Calculations with MEAM in LAMMPS gave the density and volume per atom of 10 crystals that contain aluminium. The table shows the results. The mean atomic mass is not a calculated result. It follows from the formula.

```
crystal   structure  density (g/cm³)  mean atomic mass (u)  volume per atom (Å³)
Al3CoNi2      P-3m1             5.95                  42.9                  12.0
Al4Ni3         R-3m             4.97                  40.6                  13.6
Al6Ni        I4/mmm             3.43                  31.5                  15.2
Al5Ni4       I4/mmm             5.31                  41.1                  12.8
TiAl2          Cmmm             3.42                  33.9                  16.5
AlCo2Ni      I4/mmm             7.32                  50.9                  11.5
Al3Ni2        P-3m1             4.71                  39.7                  14.0
Al4CoNi3       Pmmm             5.98                  42.9                  11.9
AlPt           R-3m            12.51                 111.0                  14.7
TiAl3        I4/mmm             3.26                  32.2                  16.4
```

The volume per atom is largest for TiAl2, at 16.5 Å³. It is smallest for AlCo2Ni, at 11.5 Å³. The volume per atom and the density tend to move in opposite directions. A larger volume per atom usually goes with a lower density. AlPt and Al3CoNi2 break the pattern. The volume per atom is 14.7 Å³ for AlPt and 12.0 Å³ for Al3CoNi2. The density is 12.51 g/cm³ for AlPt and 5.95 g/cm³ for Al3CoNi2, so that of AlPt is higher. Heavier atoms explain why AlPt is denser than Al3CoNi2. The mean atomic mass is 111.0 u for AlPt and 42.9 u for Al3CoNi2. This outweighs the larger volume per atom of AlPt.